**Calculated density of states near the Fermi level and work function of films with (11-20) faces**

This entry collects the density of states near the Fermi level and work function of 10 films with (11-20) faces. The values are results of r2SCAN+SOC calculations performed with the unnamed code. All structures used here were first relaxed with r2SCAN.

| crystal | crystal structure | film | DOS within 0.2 eV of the Fermi level (states/eV per atom) | work function (eV) |
|---|---|---|---|---|
| BaHfAs2(11-20) | R-3m | 10.0 Å | 0.15 | 3.32 |
| MoB2(11-20) | P6/mmm | 10.6 Å | 0.48 | 5.30 |
| SrPt2Si(11-20) | P6_222 | 7.2 Å | 0.49 | 3.75 |
| Al4CuPt(11-20) | R-3m | 4.1 Å | 0.54 | 4.52 |
| Ta2AlC(11-20) | P6_3/mmc | 7.7 Å | 0.56 | 3.81 |
| Sc2BiP(11-20) | P6_3/mmc | 9.4 Å | 0.58 | 4.02 |
| NbGe2(11-20) | P6_222 | 5.8 Å | 0.58 | 4.17 |
| ThPb(11-20) | R-3m | 3.5 Å | 0.61 | 3.30 |
| V2Ru3Ge2(11-20) | R3m | 6.2 Å | 0.69 | 4.56 |
| RuMo(11-20) | WC type | 8.2 Å | 0.90 | 4.16 |

Of the crystals in the table, RuMo(11-20) has the highest density of states near the Fermi level, at 0.90 states/eV per atom, and BaHfAs2(11-20) the lowest, at 0.15 states/eV per atom. For the crystals listed, knowledge of the work function gives little indication of the density of states near the Fermi level. The density of states near the Fermi level of BaHfAs2(11-20) is 0.15 states/eV per atom, that of ThPb(11-20) is 0.61 states/eV per atom, even though the two crystals hardly differ in work function (3.32 eV and 3.30 eV).